A comparison of minimum direct gap and effective hole mass across crystals of space group P3m1

For 13 crystals of space group P3m1, we collect here the minimum direct gap and effective hole mass as obtained from LDA calculations carried out in VASP 6.6.1. The crystal structures entering these calculations had been relaxed with PBEsol in a prior step. Note that the mean atomic mass is determined by the composition, not by the calculations.

| crystal | minimum direct gap (eV) | mean atomic mass (u) | hole mass (mₑ) |
|---|---|---|---|
| InAlSb2 | 0.32 | 96.33 | 0.07 |
| SiGe2 | 0.41 | 57.78 | 0.08 |
| Ge2SnTe2Se | 0.34 | 99.69 | 0.11 |
| AlIn2AsP2 | 0.56 | 65.58 | 0.13 |
| ZnCd3Te4 | 0.58 | 114.13 | 0.15 |
| Zn5CdTe5Se | 0.31 | 96.36 | 0.21 |
| Al3As2P | 2.03 | 43.63 | 0.27 |
| Mg2AsI | 1.47 | 62.61 | 0.29 |
| MgZnSe2 | 1.48 | 61.91 | 0.32 |
| Cu5AuI6 | 0.71 | 106.34 | 0.40 |
| ScGaInN3 | 1.80 | 45.25 | 0.67 |
| MgZnGeO3 | 1.12 | 35.05 | 2.97 |
| MgZnSnO3 | 1.11 | 42.73 | 3.29 |

In terms of effective hole mass, the table spans from InAlSb2, at 0.07 mₑ, up to MgZnSnO3, at 3.29 mₑ. A larger effective hole mass generally goes along with a larger minimum direct gap in this set. Not every pair follows this pattern. Although MgZnSnO3 has a larger effective hole mass than Al3As2P, 3.29 mₑ versus 0.27 mₑ, its minimum direct gap of 1.11 eV is smaller than that of Al3As2P, which is 2.03 eV. If we separate the 4 crystals that contain magnesium from the rest, their mean effective hole mass is 1.72 mₑ, against 0.23 mₑ for the others.